### Crystals that contain iron: shear modulus and elastic constant C44

The table lists the shear modulus and elastic constant C44 of 9 crystals that contain iron, calculated with PET-OMat-S in UPET 0.3.1.

| crystal | structure | shear modulus (GPa) | C44 (GPa) |
|---|---|---|---|
| MnFeNi3Pd3 | P-4m2 | 69.66 | 95.1 |
| FeNiC2O6 | R-3 | 55.34 | 42.9 |
| Fe3Co7 | P3m1 | 72.30 | 64.8 |
| Ga2FeMoGe2 | P-4m2 | 36.00 | 58.7 |
| FePd | P4/mmm | 74.47 | 96.8 |
| AlFe3B | Pm-3m | 97.59 | 68.0 |
| Fe2Co3Ni3 | P-4m2 | 87.08 | 138.1 |
| Mn3Fe3Pt2 | P-4m2 | 73.73 | 110.1 |
| TmInFe2 | Heusler | 27.66 | 57.9 |

AlFe3B has the highest shear modulus in the table, 97.59 GPa, and TmInFe2 the lowest, 27.66 GPa. Where the elastic constant C44 is higher, the shear modulus tends to be higher too. Mn3Fe3Pt2 goes against this: its elastic constant C44 is higher than that of AlFe3B (110.1 GPa against 68.0 GPa), yet its shear modulus is lower (73.73 GPa against 97.59 GPa).